**Films with (110) faces that contain palladium: work function and density of states near the Fermi level**

Listed here are 14 films with (110) faces that contain palladium with their work function and density of states near the Fermi level. I obtained every value from r2SCAN calculations run in VASP. The crystal structures were relaxed beforehand with PBEsol.

```
crystal         crystal structure                     film  work function (eV)  DOS within 0.2 eV of the Fermi level (states/eV per atom)
CoNiPd2(110)                 Pmmm                    4.3 Å               4.985                                                        1.1
Co2NiPd(110)                 Pmmm                    4.2 Å               4.963                                                        0.9
PdPtSiGe(110)              Pmc2_1                    9.3 Å               4.890                                                        0.3
NiPdSiGe(110)                Pmm2                    4.6 Å               4.737                                                        0.3
NiPdSi2(110)               P2_1/m                    8.6 Å               4.681                                                        0.3
AlPd(110)                       –  10 Å, Al at the surface               4.630                                                        0.4
FePd(110)                  P4/mmm                    9.4 Å               4.510                                                        0.7
Mn2CoPd(110)               P4/mmm                    6.2 Å               4.452                                                        0.5
MnPd(110)               CsCl type                    8.7 Å               4.431                                                        0.5
ZnAl5Pd6(110)                   –  10 Å, Zn at the surface               4.326                                                        0.3
LiGaPd2(110)              Heusler                   10.5 Å               4.223                                                        0.3
ZrAuPd(110)                     –  10 Å, Pd at the surface               4.154                                                        0.5
BaZnPdSb2(110)             P4/nmm                    9.5 Å               3.583                                                        0.4
La2Au3Pd(110)                   –   8 Å, Pd at the surface               3.350                                                        0.6
```

Sorting by work function does not bring the density of states near the Fermi level into any clear order.